Results for crystals of two elements: Young's modulus and formation energy

We ran PBE calculations in GPAW for 10 crystals of two elements, and the table gives their Young's modulus and formation energy.

```
crystal     structure  Young's modulus (GPa)  formation energy (eV/atom)
InSb      zinc blende                  50.37                     -0.1334
ZnTe         wurtzite                  57.38                     -0.4625
Ag3Au      Cu3Au type                  76.60                     -0.0486
TiAl2          I4/mmm                  91.41                     -0.2514
Sn3N4           I-43d                 112.77                      0.3556
SiGe               Cm                 132.28                      0.0192
Al2Cu    antifluorite                 135.48                     -0.1814
Si3Ge             R3m                 142.18                      0.0200
PdPt           P4/mmm                 156.56                     -0.0242
WO3            P6/mmm                 280.10                     -2.1238
```

No crystal here exceeds the Young's modulus of WO3, which is 280.10 GPa, and none falls below that of InSb, which is 50.37 GPa. Knowing the formation energy of a crystal in this table tells little about its Young's modulus.